Calculations with PBEsol, carried out in VASP 6.6.1, gave the effective hole mass, volume per atom, formation energy and minimum direct gap of 15 crystals of space group Imma that contain oxygen shown in the table.

| crystal | hole mass (mₑ) | volume per atom (Å³) | formation energy (eV/atom) | minimum direct gap (eV) |
|---|---|---|---|---|
| ScZnGaO4 | 1.31 | 11.1 | -2.411 | 2.69 |
| TiHgO3 | 2.05 | 11.3 | -1.964 | 1.32 |
| BaZrPb2O7 | 0.99 | 14.5 | -1.916 | 0.55 |
| BaZrTi2O7 | 0.69 | 12.2 | -3.150 | 2.46 |
| ScZnAlO4 | 1.14 | 10.6 | -2.822 | 3.33 |
| CsNbWO6 | 1.56 | 15.6 | -2.522 | 3.00 |
| BaZrSn2O7 | 1.02 | 13.4 | -2.382 | 2.32 |
| AlInO3 | 1.58 | 10.0 | -2.334 | 1.89 |
| TiZnO3 | 1.20 | 10.1 | -2.408 | 1.93 |
| YAlO3 | 0.97 | 10.1 | -3.448 | 4.34 |
| MgAlGaO4 | 1.63 | 10.0 | -2.665 | 3.90 |
| ZnCoSiO4 | 3.44 | 9.7 | -1.736 | 0.72 |
| CdTiO3 | 1.68 | 11.0 | -2.326 | 2.00 |
| BaZrSi2O7 | 1.08 | 10.7 | -2.806 | 2.12 |
| MgTiO3 | 0.93 | 10.1 | -2.966 | 1.90 |

Of the crystals in the table, YAlO3 had the largest minimum direct gap (4.34 eV) and BaZrPb2O7 the smallest minimum direct gap (0.55 eV). The minimum direct gap tended to be smaller where the formation energy was higher, with some exceptions. An exception was ScZnGaO4, whose formation energy of -2.411 eV/atom exceeded the -2.966 eV/atom of MgTiO3, while its minimum direct gap of 2.69 eV was larger than the 1.90 eV of MgTiO3. Averaged over the 4 crystals that contain aluminium, the minimum direct gap was 3.36 eV, whereas the average over the rest was 1.91 eV.